## Calculated surface energy and net spin moment per atom of films that contain cobalt

Calculations with PBEsol, run in Quantum ESPRESSO 7.5, supply the surface energy and net spin moment per atom of the 14 films that contain cobalt in the table.

```
crystal          crystal structure    film  surface energy (J/m²)  net moment per atom (μB)
MnCoSn2(110)               Heusler   8.9 Å                    0.4                      1.03
CoS2(001)                     Pa-3  10.8 Å                    0.5                      0.00
CoSi2(110)                  P4/mmm   3.8 Å                    1.7                      0.00
MnCoNiPd(110)                 Pmm2   6.4 Å                    2.0                      1.65
CoPd(10-10)                   R-3m   6.1 Å                    2.0                      1.13
HfCoSi(110)           half-Heusler   4.0 Å                    2.0                      0.00
MnCoNi2(110)                 F-43m   7.9 Å                    2.2                      1.63
Fe2Co3Ge(10-10)              P-3m1   3.4 Å                    2.5                      1.71
ZrCoNiSi2(100)               I-4m2   7.4 Å                    2.6                      0.00
FeCo(001)                     Imma  11.9 Å                    2.6                      2.23
CoNi(10-10)                   R-3m   4.2 Å                    2.8                      1.27
Fe3Co(100)                    Pmma   5.9 Å                    2.8                      2.43
FeCo6(11-20)                  R-3m   4.9 Å                    2.8                      1.90
Fe4Co(100)                    C2/m   5.7 Å                    3.1                      2.57
```

Averaged over the 3 crystals that contain silicon, the net spin moment per atom comes to 0.00 μB, compared with 1.60 μB for the rest. As a rule, the crystals with the higher surface energy also show the larger net spin moment per atom. ZrCoNiSi2(100) and MnCoNiPd(110) run against this trend: ZrCoNiSi2(100) has the higher surface energy (2.6 J/m² against 2.0 J/m²), yet its net spin moment per atom is smaller, 0.00 μB against 1.65 μB.